# Formation energy, density of states near the Fermi level and mean nearest-neighbour distance in crystals of space group P3m1 that contain nitrogen

Calculations with r2SCAN, performed in VASP 6.6.1, provide the formation energy, density of states near the Fermi level and mean nearest-neighbour distance of 8 crystals of space group P3m1 that contain nitrogen, which are shown in the table.

| crystal | formation energy (eV/atom) | DOS within 0.2 eV of the Fermi level (states/eV per atom) | mean nearest-neighbour distance (Å) |
|---|---|---|---|
| HfTi2CN2 | −1.6841 | 0.354 | 2.1661 |
| Ti2VCN2 | −1.4761 | 0.445 | 2.0872 |
| Ta2WMoN4 | −0.8211 | 0.294 | 2.1788 |
| TaCrCN | −0.3596 | 0.490 | 2.1046 |
| AlIn2SbN2 | −0.2612 | 0.189 | 2.1741 |
| AlIn2Sb2N | −0.0416 | 0.160 | 2.3811 |
| Ga3BP2N2 | 0.0989 | 0.069 | 1.9868 |
| AlB3As3N | 0.2469 | 0.115 | 1.9596 |

The formation energy ranges from −1.6841 eV/atom for HfTi2CN2 to 0.2469 eV/atom for AlB3As3N. In general, the formation energy is lower where the density of states near the Fermi level is higher, with some exceptions. Not every pair follows this rule. With 0.490 states/eV per atom against 0.354 states/eV per atom, TaCrCN has a higher density of states near the Fermi level than HfTi2CN2, but its formation energy is higher: −0.3596 eV/atom compared with −1.6841 eV/atom. The mean formation energy is −1.1733 eV/atom among the 3 crystals that contain carbon and −0.1556 eV/atom among those that do not.